Calculated values of density of states near the Fermi level and work function across films with (001) faces

For 13 films with (001) faces, we calculated the density of states near the Fermi level and work function with optB86b-vdW, using VASP, and the results are collected in the table below. The crystal structures used here had been relaxed beforehand with a different method, PBEsol.

| crystal | crystal structure | film | DOS within 0.2 eV of the Fermi level (states/eV per atom) | work function (eV) |
|---|---|---|---|---|
| Ir(001) | fcc | 15.3 Å | 1.1 | 5.8 |
| Ni(001) | – | 10 Å, Ni at the surface | 1.7 | 5.2 |
| Re2Si(001) | I4/mmm | 9.5 Å | 1.0 | 4.9 |
| Ru2Si(001) | Pnma | 7.4 Å | 1.0 | 4.8 |
| MoSi(001) | P2_13 | 4.8 Å | 0.7 | 4.8 |
| WMo2(001) | Fmmm | 13.3 Å | 0.8 | 4.7 |
| Nb2W(001) | Fmmm | 20.6 Å | 0.9 | 4.7 |
| NiCu4Ag2(001) | – | 8 Å, Ag at the surface | 0.4 | 4.6 |
| PtBi2(001) | Pa-3 | 13.4 Å | 0.4 | 4.2 |
| LuBi(001) | rock salt | 12.3 Å | 0.2 | 4.2 |
| Ti2N(001) | I4_1/amd | 4.4 Å | 0.6 | 3.5 |
| Zr2HfN3(001) | Immm | 14.4 Å | 0.4 | 3.2 |
| YSe(001) | rock salt | 14.2 Å | 0.4 | 2.9 |

There is a broad tendency for the work function to be larger in crystals whose density of states near the Fermi level is higher. Compare Ti2N(001) with NiCu4Ag2(001). The density of states near the Fermi level is higher for Ti2N(001) (0.6 states/eV per atom against 0.4 states/eV per atom), but the work function of Ti2N(001) is smaller (3.5 eV against 4.6 eV). The values of the work function span from 2.9 eV, found for YSe(001), to 5.8 eV, found for Ir(001).